# Crystals of three elements: elastic constant C44, density, elastic constant C11 and elastic constant C33

Below are elastic constant C44, density, elastic constant C11 and elastic constant C33 for 7 crystals of three elements. All values come from PET-MAD-S 1.6 calculations run in UPET.

```json
[
  {"crystal": "Na3Li3P2", "structure": "P3m1", "C44 (GPa)": 8.62, "density (g/cm³)": 1.65, "C11 (GPa)": 47.0, "C33 (GPa)": 82.23},
  {"crystal": "NaSiSn", "structure": "P4/nmm", "C44 (GPa)": 15.95, "density (g/cm³)": 3.60, "C11 (GPa)": 38.9, "C33 (GPa)": 53.91},
  {"crystal": "Zn2BeS3", "structure": "P3m1", "C44 (GPa)": 37.61, "density (g/cm³)": 3.66, "C11 (GPa)": 139.4, "C33 (GPa)": 166.96},
  {"crystal": "Al5GaN6", "structure": "P31m", "C44 (GPa)": 112.45, "density (g/cm³)": 3.78, "C11 (GPa)": 374.5, "C33 (GPa)": 366.85},
  {"crystal": "AgBO2", "structure": "I-42d", "C44 (GPa)": 94.22, "density (g/cm³)": 6.78, "C11 (GPa)": 338.0, "C33 (GPa)": 268.90},
  {"crystal": "ZrTaSi2", "structure": "R-3m", "C44 (GPa)": 110.67, "density (g/cm³)": 7.59, "C11 (GPa)": 213.3, "C33 (GPa)": 177.59},
  {"crystal": "Mo2AsP", "structure": "P-6m2", "C44 (GPa)": 147.37, "density (g/cm³)": 8.10, "C11 (GPa)": 313.0, "C33 (GPa)": 448.90}
]
```

No crystal in the table exceeds the density of Mo2AsP, 8.10 g/cm³, and none falls below that of Na3Li3P2, 1.65 g/cm³. Density and elastic constant C44 mostly change together, with higher densities going along with higher elastic constants C44. AgBO2 and Al5GaN6 go against this. AgBO2 has the higher density (6.78 g/cm³ against 3.78 g/cm³), yet its elastic constant C44, 94.22 GPa, is lower than that of Al5GaN6, 112.45 GPa.